**Volume per atom and Young's modulus of crystals that contain titanium**

Here are 11 crystals that contain titanium with their volume per atom and Young's modulus. The values come from PBEsol calculations run in the unnamed plane-wave code.

```
crystal    structure  volume per atom (Å³)  Young's modulus (GPa)
Ti2N2O        Cmc2_1                 16.24                   77.1
Ti2MoGe2      P4/mbm                 15.24                  231.9
TiTaMoP3        P3m1                 14.80                  285.0
Ti2IrSi2      P4/mbm                 14.37                  308.9
Ba2HfTiO6     P4/mmm                 13.48                  273.6
TiSiC2          Ima2                 11.60                  184.2
Ba2TiSiO6      Fm-3m                 11.55                  307.6
HfTiO4        I4_1md                 11.40                  266.7
ZrTi2NbN4        R3m                 10.22                  432.5
TiW2CN2           Cm                  9.89                  654.2
TiMoCN          P4mm                  9.79                  423.4
```

Of all the crystals here, Ti2N2O has the lowest Young's modulus, 77.1 GPa, and TiW2CN2 the highest, 654.2 GPa. There is a rough inverse trend. A larger volume per atom usually comes with a lower Young's modulus. This does not hold for Ti2IrSi2 and HfTiO4, though: the volume per atom of Ti2IrSi2 is larger (14.37 Å³ compared with 11.40 Å³), yet its Young's modulus is higher than that of HfTiO4 (308.9 GPa compared with 266.7 GPa). Splitting the table: 3 crystals contain carbon, and their mean Young's modulus is 420.6 GPa, against 272.9 GPa for the remaining ones.